# The effective electron masses of crystals that contain caesium compared

Here we look at 6 crystals that contain caesium. Their effective electron masses, given in the table, come from calculations with revPBE carried out in PySCF 2.15.1. The crystal structures used here had been relaxed beforehand with another method, PBEsol. The mean atomic mass in the table is not a result of the calculations but follows directly from the formula.

| crystal | structure | electron mass (mₑ) | mean atomic mass (u) |
|---|---|---|---|
| CsRbLiInCl6 | F-43m | 0.50 | 55.3 |
| CsCl | CsCl type | 0.44 | 84.2 |
| Cs4BrCl3 | Im-3m | 0.37 | 89.7 |
| Cs2BrCl | P4/mmm | 0.33 | 95.3 |
| Cs4Br3Cl | Im-3m | 0.32 | 100.9 |
| CsBr | CsCl type | 0.31 | 106.4 |

Sorting by mean atomic mass reverses the order by effective electron mass exactly, crystal for crystal. The effective electron mass ranges from 0.31 mₑ for CsBr up to 0.50 mₑ for CsRbLiInCl6.